**Mean nearest-neighbour distance, density and formation energy of crystals that contain tin**

The mean nearest-neighbour distance, density and formation energy shown here for 7 crystals that contain tin were obtained by calculation, with PBE as the method and GPAW as the program.

| crystal | structure | mean nearest-neighbour distance (Å) | density (g/cm³) | formation energy (eV/atom) |
|---|---|---|---|---|
| Ge2Sn2Te3Se | P4/mmm | 3.02 | 6.09 | -0.176 |
| Si5Ge8Sn3 | Pmm2 | 2.49 | 4.51 | 0.072 |
| Si2GeSnP4 | I-4 | 2.38 | 3.66 | 0.072 |
| Mo6SnAs | Pm-3 | 2.55 | 10.00 | 0.026 |
| Sn2Te2SeS | Pm | 2.78 | 5.41 | -0.174 |
| AuSn2SbSe5 | P3m1 | 2.82 | 6.74 | -0.212 |
| CoNi3Sn4 | R3 | 2.65 | 9.03 | -0.005 |

On the whole, crystals with a larger mean nearest-neighbour distance have a lower formation energy, though there are exceptions. One exception is Ge2Sn2Te3Se compared with AuSn2SbSe5. Although the mean nearest-neighbour distance of Ge2Sn2Te3Se is larger, at 3.02 Å against 2.82 Å, its formation energy of -0.176 eV/atom is higher than the -0.212 eV/atom of AuSn2SbSe5.